Mean nearest-neighbour distance, density and effective electron mass for a set of crystals that contain zinc

Calculations with r2SCAN in VASP 6.6.1 were carried out for 8 crystals that contain zinc. The table gives the resulting mean nearest-neighbour distance, density and effective electron mass.

| crystal | structure | mean nearest-neighbour distance (Å) | density (g/cm³) | electron mass (mₑ) |
|---|---|---|---|---|
| ZnPt3O6 | Cmmm | 2.0165 | 10.98 | 1.629 |
| TiZnCu2Se4 | I-42m | 2.4179 | 5.25 | 1.173 |
| MgZnGe2O6 | Cm | 1.8251 | 5.11 | 0.271 |
| Zn6P3IBr2 | P31m | 2.3746 | 4.30 | 0.242 |
| Zn2GaAgSe4 | I-42m | 2.4541 | 5.45 | 0.111 |
| ZnCd4HgTe3Se3 | Cm | 2.6648 | 5.96 | 0.069 |
| ZnSnAsP | P-4 | 2.4467 | 5.04 | 0.058 |
| ZnHg3S4 | P6_3mc | 2.4235 | 6.79 | 0.054 |

Of the crystals in the table, ZnPt3O6 has the largest effective electron mass (1.629 mₑ) and ZnHg3S4 the smallest (0.054 mₑ). In most cases, a crystal with a larger mean nearest-neighbour distance has a smaller effective electron mass. Zn2GaAgSe4 and ZnHg3S4 run against this tendency. Zn2GaAgSe4 has the larger mean nearest-neighbour distance of the two (2.4541 Å against 2.4235 Å), yet its effective electron mass is larger (0.111 mₑ against 0.054 mₑ). For TiZnCu2Se4 and ZnSnAsP the mean nearest-neighbour distance is 2.4179 Å and 2.4467 Å, nearly equal, whereas the effective electron mass is clearly different, 1.173 mₑ and 0.058 mₑ.